The following table holds 14 crystals of space group I-4m2. For each of them the elastic constant C12, transverse speed of sound and lattice thermal conductivity at 300 K were calculated with PET-OMAD-S, and the program used was UPET.

| crystal | C12 (GPa) | transverse speed of sound (km/s) | lattice thermal conductivity at 300 K (W/(m K)) |
|---|---|---|---|
| KLiCdTe2 | 6 | 1.298 | 0.64 |
| AlGa2Sb3 | 19 | 2.308 | 27.94 |
| Mg2Zn2CdTe5 | 21 | 1.778 | 5.87 |
| Al2InSbAs2 | 23 | 2.514 | 18.32 |
| Zn2HgTe2Se | 26 | 1.746 | 1.42 |
| AlIn2As3 | 27 | 2.328 | 12.54 |
| Al2InAs3 | 28 | 2.615 | 16.56 |
| Mg2Zn2CdSe5 | 29 | 1.996 | 6.16 |
| AlGa4P5 | 31 | 3.412 | 42.48 |
| Mg2Zn2CdS5 | 35 | 2.517 | 9.95 |
| Zn2CdS3 | 35 | 2.450 | 13.99 |
| MgHg2S3 | 38 | 1.616 | 1.28 |
| Al3As2N | 49 | 3.487 | 15.39 |
| Al2GaN3 | 57 | 5.065 | 110.02 |

The lattice thermal conductivity at 300 K ranges from 0.64 W/(m K) for KLiCdTe2 up to 110.02 W/(m K) for Al2GaN3. There is a tendency for the lattice thermal conductivity at 300 K and the transverse speed of sound to rise together: crystals with a higher lattice thermal conductivity at 300 K usually have a higher transverse speed of sound.

AlGa2Sb3 and Mg2Zn2CdS5 go against the tendency. Although the lattice thermal conductivity at 300 K of AlGa2Sb3 is higher (27.94 W/(m K) versus 9.95 W/(m K)), its transverse speed of sound is lower than that of Mg2Zn2CdS5 (2.308 km/s versus 2.517 km/s). Splitting the table in two, we find a mean lattice thermal conductivity at 300 K of 60.15 W/(m K) for the 3 crystals that contain gallium and of 9.28 W/(m K) for the rest. Consider the series Mg2Zn2CdS5 9.95 W/(m K), Mg2Zn2CdSe5 6.16 W/(m K), Mg2Zn2CdTe5 5.87 W/(m K). Here one element is replaced by the next one down its group, and each time the lattice thermal conductivity at 300 K decreases.